## A table of crystals that contain sulfur: band gaps

Using HSE03 in the unnamed plane-wave code, we calculated the band gaps of 8 crystals that contain sulfur, and the results are collected in the table below. Each structure had first been relaxed with rVV10, a separate method from that used for the calculations themselves. The figure for mean atomic mass is no product of the calculations: the formula fixes it.

```
crystal       structure  band gap (eV)  mean atomic mass (u)
Sc3GeSbS7          P3m1            1.2                 46.14
PtSnS4            P-3m1            1.1                 73.67
SnPbSeS          Pmc2_1            0.9                109.24
GeSnSe2S2          P3m1            0.6                 68.90
VMoS4              C2/m            0.0                 45.86
CdSnSeS          P4/mmm            0.0                 85.54
TaVSn2TeSeS6       P3m1            0.0                 72.35
Cd4Te2SeS          Pmm2            0.0                101.98
```

Knowing the mean atomic mass of a crystal in this table tells one little about its band gap. Those 5 crystals that contain selenium come out at 0.3 eV for the mean band gap, and the remaining crystals at 0.8 eV.